Calculated Debye temperature, longitudinal speed of sound, mean nearest-neighbour distance and minimum optical phonon frequency of crystals that contain molybdenum

Listed here are 9 crystals that contain molybdenum with their Debye temperature, longitudinal speed of sound, mean nearest-neighbour distance and minimum optical phonon frequency, all calculated at the LDA level using the unnamed code.

| crystal | structure | elastic Debye temperature (K) | longitudinal speed of sound (km/s) | mean nearest-neighbour distance (Å) | min. optical phonon at Γ (cm⁻¹) |
|---|---|---|---|---|---|
| WMoO4 | Cmmm | 628.26 | 7.663 | 1.9477 | 135 |
| MoPb2 | P6_222 | 229.37 | 3.636 | 2.9288 | 51 |
| InMo3S3 | P6_3/m | 259.66 | 3.637 | 2.5313 | 41 |
| ReMoO6 | P4/mmm | 655.34 | 8.458 | 1.8574 | -46 |
| W3Mo5N8 | Pmm2 | 685.48 | 7.732 | 2.1334 | 87 |
| Nb2MoN3 | Cmcm | 732.82 | 8.481 | 2.1584 | 190 |
| AlRu2Mo | Heusler | 445.29 | 6.450 | 2.6050 | 153 |
| AlOs2Mo | Heusler | 398.80 | 5.632 | 2.6240 | 181 |
| Nb2PtIrMo4 | Pm | 378.47 | 5.708 | 2.5372 | 72 |

The highest longitudinal speed of sound belongs to Nb2MoN3 (8.481 km/s), the lowest longitudinal speed of sound to MoPb2 (3.636 km/s). In most cases a crystal with a higher Debye temperature also has a higher longitudinal speed of sound. Not every pair fits. W3Mo5N8 has a Debye temperature of 685.48 K and ReMoO6 one of 655.34 K, yet the longitudinal speed of sound of W3Mo5N8 (7.732 km/s) is lower than that of ReMoO6 (8.458 km/s). Any imaginary phonon frequency is listed here as a negative number, and its presence means that this form of the structure is not stable.